# Computed effective hole mass, volume per atom and density of crystals of three elements

This table gives the effective hole mass, volume per atom and density of 16 crystals of three elements. Every value was computed with r2SCAN using VASP.

```
crystal             hole mass (mₑ)  volume per atom (Å³)  density (g/cm³)
GePb3Se4 (P4/mmm)            0.116                27.718             7.56
Cd7Se3S4 (R3m)               0.376                26.892             5.08
Cs4TeSe5 (Cm)                2.198                39.847             4.39
Na3VSe4 (I-43m)              0.597                24.673             3.67
Ag3SiP7 (P2_1/m)             0.551                18.694             4.59
ZnCd3S4 (Pm)                 0.463                23.875             4.62
Al5InN6 (P4/mmm)             0.449                 9.143             5.05
Mg4Te3Se (I-42m)             0.502                31.659             3.66
CaMgTe4 (P2_1/c)             0.555                32.743             4.86
Si7GeC8 (P3m1)               0.602                10.520             3.60
MgHCl (P6_3/mmc)             0.872                19.573             1.72
Y2Hf2O7 (C2/m)               1.699                16.092             6.07
CaNb2O6 (P4_2/mnm)           2.395                12.631             4.70
Ti2Si3C5 (P3m1)              1.565                11.435             3.49
CsKBr2 (P-3m1)               1.583                42.014             3.28
CsAgO (I4/mmm)               2.430                27.229             5.22
```

Among all entries, CsAgO shows the largest effective hole mass (2.430 mₑ) and GePb3Se4 the smallest (0.116 mₑ). No clear relation between density and effective hole mass appears in this table. The 3 crystals that contain oxygen have a mean effective hole mass of 2.175 mₑ, the others one of 0.802 mₑ.